Data on maximum atomic spin moment and maximum gap near the Fermi level for point defects in crystals that contain titanium

The table lists the maximum atomic spin moment and maximum gap near the Fermi level of 7 point defects in crystals that contain titanium, calculated with PBE+U in SIESTA. Before the calculations, each crystal structure was relaxed with PBEsol.

| crystal | crystal structure | defect | max. spin moment of an atom (μB) | max. gap near the Fermi level (eV) |
|---|---|---|---|---|
| ZrHf2TiO8 | P-42m | Ta-doped, cell of 48 atoms | 0.5 | 3.414 |
| TiSi2O6 | C222 | Ta-doped, cell of 36 atoms | 0.8 | 3.397 |
| HfTi3O8 | Cm | N-doped, cell of 36 atoms | 0.7 | 2.327 |
| SrTiO3 | P4/mmm | N-doped, +1.5% biaxial strain in the (001) plane, cell of 30 atoms | 0.7 | 1.489 |
| TiNi4GeO8 | F-43m | 12.5% N | 1.7 | 1.435 |
| BaSrTi2O6 | P4mm | O vacancy (site 4 of 4), cell of 29 atoms | 0.4 | 1.429 |
| BaTiO3 | R3m | 16.7% N | 0.8 | 1.040 |

Across these crystals, the maximum gap near the Fermi level does not follow the maximum atomic spin moment in any evident way. The maximum gap near the Fermi level spans from 1.040 eV for BaTiO3 with 16.7% N to 3.414 eV for Ta-doped ZrHf2TiO8.